The table below lists the elastic constant C12, lattice parameter c, elastic constant C44 and Young's modulus of 15 crystals with the hcp structure, all calculated with PET-OMat-S in UPET.

\begin{tabular}{lrrrr}
\hline
crystal & C12 (GPa) & c (Å) & C44 (GPa) & Young's modulus (GPa) \\
\hline
Os & 220.7 & 4.3540 & 234 & 597 \\
Be & 66.0 & 3.5555 & 143 & 282 \\
Re & 254.2 & 4.4752 & 141 & 370 \\
Fe & 116.3 & 3.8832 & 108 & 322 \\
Ir & 223.7 & 4.4449 & 73 & 326 \\
Ni & 153.9 & 4.0729 & 56 & 206 \\
Cu & 123.3 & 4.1904 & 41 & 130 \\
Zr & 76.3 & 5.1488 & 28 & 77 \\
Pd & 148.9 & 4.6122 & 27 & 97 \\
Pt & 237.8 & 4.6576 & 26 & 84 \\
Gd & 14.7 & 5.7581 & 20 & 52 \\
Mg & 19.1 & 5.1629 & 19 & 49 \\
Y & 21.0 & 5.6772 & 18 & 47 \\
Au & 134.9 & 4.8825 & 15 & 37 \\
Tl & 26.4 & 5.5814 & 2 & 7 \\
\hline
\end{tabular}

There is a general tendency here: where the elastic constant C44 is higher, the Young's modulus is usually higher as well. One exception is Be against Ir: Be has the higher elastic constant C44 (143 GPa against 73 GPa), yet its Young's modulus is lower, at 282 GPa compared with 326 GPa.